### The formation energies of crystals of three elements

For this comparison I took 14 crystals of three elements and calculated their formation energies with PBE, using CP2K 2026.2. The mean atomic mass in the table follows from the formula alone, not from any calculation.

```
crystal    structure  formation energy (eV/atom)  mean atomic mass (u)
AgHgPd2         C2/m                      −0.062                   130
TaPbS2      P6_3/mmc                      −0.930                   113
Sb4Te3Se3       C2/m                      −0.175                   111
Ge2SnTe3      I4/mmm                      −0.137                   108
InAlSb2         Ima2                      −0.149                    96
TaCrH           Amm2                       0.051                    78
ZrSn2N4           Pm                      −0.183                    55
Ta3VO10           Pm                      −2.771                    54
LuScO3          C2/m                      −3.449                    54
TiMoC         I4_1md                      −0.427                    52
LiPSe2            Cm                      −0.499                    49
Al7Cu4Ru        Pmmm                      −0.114                    45
ZrSiO4            C2                      −3.038                    31
LiHgC12       P6/mmm                      −0.102                    25
```

Of all the crystals in the table, TaCrH has the highest formation energy, 0.051 eV/atom. The lowest formation energy, −3.449 eV/atom, belongs to LuScO3. I looked for a link between the mean atomic mass and the formation energy in these crystals and did not find a clear one.